# Values of mean nearest-neighbour distance and density for crystals that contain phosphorus

The following table covers 9 crystals that contain phosphorus. It shows their calculated mean nearest-neighbour distance and density, obtained with PET-OMat-S in UPET 0.3.1. Unlike the other columns, the mean atomic mass was not computed. It is simply read off from the formula.

| crystal | structure | mean nearest-neighbour distance (Å) | mean atomic mass (u) | density (g/cm³) |
|---|---|---|---|---|
| Zn2HgSn3P6 | P-4m2 | 2.481 | 73 | 4.99 |
| TlAgSn2P4 | I-4 | 2.540 | 84 | 5.33 |
| Al2In2AsP3 | Pm | 2.453 | 56 | 3.87 |
| Sr3Hg3As2P | P-6 | 3.042 | 116 | 7.25 |
| Al4In2AsP5 | P3m1 | 2.424 | 47 | 3.41 |
| Zn2GeAsP | P4mm | 2.537 | 62 | 4.91 |
| AlBP2 | Pmn2_1 | 2.081 | 25 | 2.60 |
| GaBSbP | I2_12_12_1 | 2.201 | 58 | 5.01 |
| Sn6As3P | R-3m | 2.878 | 97 | 5.22 |

For the density, the two ends of the range are Sr3Hg3As2P and AlBP2. Sr3Hg3As2P sits at the top with 7.25 g/cm³, and AlBP2 sits at the bottom with 2.60 g/cm³. For most crystals here, the density and the mean atomic mass change in the same direction. A higher density usually comes with a higher mean atomic mass. Not every pair fits. Compare TlAgSn2P4 (density 5.33 g/cm³, mean atomic mass 84 u) with Sn6As3P (density 5.22 g/cm³, mean atomic mass 97 u). The density is higher for TlAgSn2P4, and yet the mean atomic mass is lower. We can compute density directly. Take the mean atomic mass in u, divide it by the volume per atom in Å³, and multiply by 1.6605. The result is in g/cm³. For the density, a mean of 3.29 g/cm³ holds for the 3 crystals that contain aluminium, and a mean of 5.45 g/cm³ for the others.